We run the unnamed code with r2SCAN on 13 crystals of space group I-4 and report their calculated mean nearest-neighbour distance, formation energy and band gap in the table.

```
crystal	mean nearest-neighbour distance (Å)	formation energy (eV/atom)	band gap (eV)
ZnCdSi2Bi4	2.7261	0.2053	0.0
AlInAg2Te4	2.7000	-0.4069	1.1
CaCdSn2P4	2.5632	-0.3519	1.1
SiGe4SnPb2	2.5310	0.1479	0.0
BeCu2GeTe4	2.5051	-0.2064	0.2
LiAl2AgSe4	2.4493	-1.0067	2.6
Mg2SiGeAs4	2.4329	-0.3954	1.5
GaAgSiSe4	2.3596	-0.5331	2.1
Zr2HfTiO8	1.9750	-3.6302	3.9
ZrHf2TiO8	1.9737	-3.6402	3.9
MnAlCdAgO4	1.9313	-1.8028	0.0
ZrHfTi2O8	1.8940	-3.5372	3.7
CsAs4F13	1.8635	-2.4030	5.8
```

- ZnCdSi2Bi4 shows the largest mean nearest-neighbour distance in the table (2.7261 Å), while CsAs4F13 shows the smallest (1.8635 Å).
- Where the mean nearest-neighbour distance is larger, the formation energy is usually higher too.
- One exception involves AlInAg2Te4 and BeCu2GeTe4. The mean nearest-neighbour distance of AlInAg2Te4 is larger (2.7000 Å against 2.5051 Å), but its formation energy is lower (-0.4069 eV/atom against -0.2064 eV/atom).
- The tendency also fails for ZrHf2TiO8 and CsAs4F13. Here ZrHf2TiO8 reaches 1.9737 Å in mean nearest-neighbour distance against 1.8635 Å for CsAs4F13, so its mean nearest-neighbour distance is larger, yet its formation energy is lower, with -3.6402 eV/atom against -2.4030 eV/atom.